Overview of lattice parameter a and density for crystals of space group P-6m2 that contain sulfur

Below are 12 crystals of space group P-6m2 that contain sulfur with their lattice parameter a and density, as calculated in SIESTA with vdW-DF-cx. The mean atomic mass is not a calculated result. It follows directly from the formula.

| crystal | a (Å) | density (g/cm³) | mean atomic mass (u) |
|---|---|---|---|
| NbVMo2S8 | 3.1994 | 4.6 | 49 |
| HfNbMo2S8 | 3.2837 | 5.3 | 60 |
| TaMo3S8 | 3.1963 | 5.6 | 60 |
| CdZnS2 | 4.0100 | 4.0 | 60 |
| ZnSnS2 | 3.8341 | 3.8 | 62 |
| GaInS2 | 3.7394 | 4.3 | 62 |
| WSnS4 | 3.3759 | 6.1 | 72 |
| W3MoS8 | 3.1626 | 7.1 | 75 |
| PtW3S8 | 3.1957 | 7.8 | 84 |
| ZrMoTe2S2 | 3.3253 | 6.3 | 84 |
| In2SeS | 3.9735 | 5.0 | 85 |
| HfMoTe2S2 | 3.3133 | 7.5 | 99 |

There is a rough trend that the density is lower where the lattice parameter a is larger. WSnS4 and NbVMo2S8 go the other way. Although the lattice parameter a of WSnS4 (3.3759 Å) is larger than that of NbVMo2S8 (3.1994 Å), the density of WSnS4 (6.1 g/cm³) is higher than that of NbVMo2S8 (4.6 g/cm³). With a lattice parameter a of 3.1963 Å for TaMo3S8 and 3.1957 Å for PtW3S8, the two are almost equal there, yet the density is 5.6 g/cm³ against 7.8 g/cm³.